This table covers 8 crystals of space group R3. Their mean nearest-neighbour distance, effective hole mass and effective electron mass were calculated with LDA using CP2K.

| crystal | mean nearest-neighbour distance (Å) | hole mass (mₑ) | electron mass (mₑ) |
|---|---|---|---|
| ScFeBiSbO6 | 2.0177 | 4.6 | 2.940 |
| Mg2TiGeO6 | 1.8841 | 1.6 | 1.335 |
| Sc2SnPbO6 | 2.0722 | 2.6 | 0.731 |
| YGa2InO6 | 2.0252 | 1.8 | 0.285 |
| MgZnGe2O6 | 1.8787 | 2.1 | 0.283 |
| Si13Ge | 2.3346 | 0.2 | 0.255 |
| Si13Sn | 2.3428 | 0.2 | 0.254 |
| AlGa2InS6 | 2.3849 | 0.6 | 0.107 |

Crystals with a larger mean nearest-neighbour distance tend to have a smaller effective electron mass. ScFeBiSbO6 runs against this tendency: its mean nearest-neighbour distance of 2.0177 Å is larger than that of MgZnGe2O6 (1.8787 Å), yet its effective electron mass, 2.940 mₑ, is larger than the 0.283 mₑ of MgZnGe2O6. In this set the mean nearest-neighbour distance is largest for AlGa2InS6 (2.3849 Å) and smallest for MgZnGe2O6 (1.8787 Å).